## Crystals of space group P3m1: lattice parameter a and formation energy

This table collects calculated lattice parameter a and formation energy for 7 crystals of space group P3m1, obtained with PBEsol+D3(BJ) as implemented in SIESTA.

| crystal | a (Å) | formation energy (eV/atom) |
|---|---|---|
| GaInSb2 | 4.4243 | -0.01 |
| Hg3TeS2 | 4.2611 | -0.19 |
| Hg2SeS | 4.2386 | -0.24 |
| AlIn5As6 | 4.2292 | -0.17 |
| Cd2HgS3 | 4.1137 | -0.57 |
| Zn2PBr | 3.9564 | -0.25 |
| MgSnN2 | 3.4248 | -0.54 |

Of all entries, GaInSb2 has the largest lattice parameter a (4.4243 Å) and MgSnN2 the smallest (3.4248 Å). On the whole, the lattice parameter a follows the formation energy, with a higher formation energy usually accompanied by a larger lattice parameter a. For AlIn5As6 and Hg3TeS2, the tendency is reversed. Although AlIn5As6 has the higher formation energy (-0.17 eV/atom against -0.19 eV/atom), its lattice parameter a of 4.2292 Å is smaller than that of Hg3TeS2, 4.2611 Å.